## Computed values: change in volume per atom and distance to the site's neighbours of point defects in crystals that contain tellurium

Below you will find 17 point defects in crystals that contain tellurium. Their change in volume per atom and distance to the site's neighbours were calculated with LDA, and SIESTA was the program used.

| crystal | crystal structure | defect | change in volume (%) | mean distance to neighbours (Å) |
|---|---|---|---|---|
| Te | P3_121 | I-doped, cell of 27 atoms | −0.3 | 3.112 |
| Bi3Te2S | P-3m1 | 25% Se | −2.4 | 3.068 |
| Ge2Sb2Te5 | P-3m1 | 5% Cl | −0.9 | 2.938 |
| Sn2TeSe | R-3m | As-doped, cell of 28 atoms | −0.5 | 2.895 |
| TaMoTe3S | P3m1 | 8.33% Bi | −0.2 | 2.886 |
| Mo4Te7Se | Pm | 12.5% Al | 0.5 | 2.844 |
| Cd3TeSeS | P3m1 | Bi-doped, −1.5% biaxial strain in the (0001) plane, cell of 24 atoms | 1.0 | 2.786 |
| CdTe | R3m | 25% Cl, +1% biaxial strain in the (111) plane | −1.3 | 2.746 |
| W4Te5S3 | Pm | 25% Ta | 0.8 | 2.731 |
| HgTe | zinc blende | Sn-doped, cell of 32 atoms | −0.5 | 2.697 |
| Hg8Te7Se | Pmm2 | 6.25% Al | −0.3 | 2.672 |
| Bi2TeSe | P3m1 | 5.56% W | −1.8 | 2.634 |
| W2TeSe2S | P3m1 | Br-doped, cell of 24 atoms | 0.1 | 2.632 |
| CdHgTeS | R3m | Ag-doped, cell of 28 atoms | −1.1 | 2.631 |
| GaGe2SbTe5 | P3m1 | 5% As | −0.9 | 2.512 |
| Mo2TeSe2S | P3m1 | 12.5% As | −0.9 | 2.505 |
| Mo2Te3S | P3m1 | P-doped, cell of 24 atoms | −0.3 | 2.427 |

Looking down the column, I-doped Te has the largest distance to the site's neighbours in the table (3.112 Å), while P-doped Mo2Te3S has the smallest (2.427 Å). It is worth checking whether distance to the site's neighbours and change in volume per atom are related. For these crystals, no clear link can be seen. Two crystals, CdTe with 25% Cl and W4Te5S3 with 25% Ta, have nearly equal distance to the site's neighbours (2.746 Å, 2.731 Å). Their change in volume per atom, on the other hand, is clearly different: −1.3 % compared with 0.8 %.